Calculated density, Poisson's ratio, Debye temperature and formation energy of crystals of space group P3m1 that contain sulfur

For 12 crystals of space group P3m1 that contain sulfur, the table reports density, Poisson's ratio, Debye temperature and formation energy as obtained from calculations with LDA. These calculations were carried out in SIESTA.

```
crystal	density (g/cm³)	Poisson's ratio	elastic Debye temperature (K)	formation energy (eV/atom)
Ga2CS	4.878	0.2473	463	-0.106
Hg3SeS2	7.942	0.4232	133	-0.307
CdHgSeS	6.729	0.4131	149	-0.442
Cd2HgSeS2	6.206	0.3998	173	-0.530
Cd3TeS2	5.552	0.3951	184	-0.535
Pb3TeSeS	8.316	0.2690	213	-0.570
Zn3TeS2	5.077	0.3400	287	-0.662
ZnCdHgS3	5.952	0.4075	196	-0.694
MgHg2S3	5.969	0.3885	186	-0.700
MgCdHgS3	5.056	0.3878	208	-0.871
LiInS2	3.546	0.3336	250	-0.988
Mg2SeS	2.749	0.3679	277	-1.394
```

In most cases, a higher Poisson's ratio goes with a lower Debye temperature. One exception concerns Zn3TeS2 and Pb3TeSeS. Of the two, Zn3TeS2 has the higher Poisson's ratio, at 0.3400 compared with 0.2690. Its Debye temperature of 287 K is nevertheless higher than the 213 K found for Pb3TeSeS. Across the table, the Poisson's ratio is highest for Hg3SeS2 and lowest for Ga2CS. The two values are 0.4232 and 0.2473.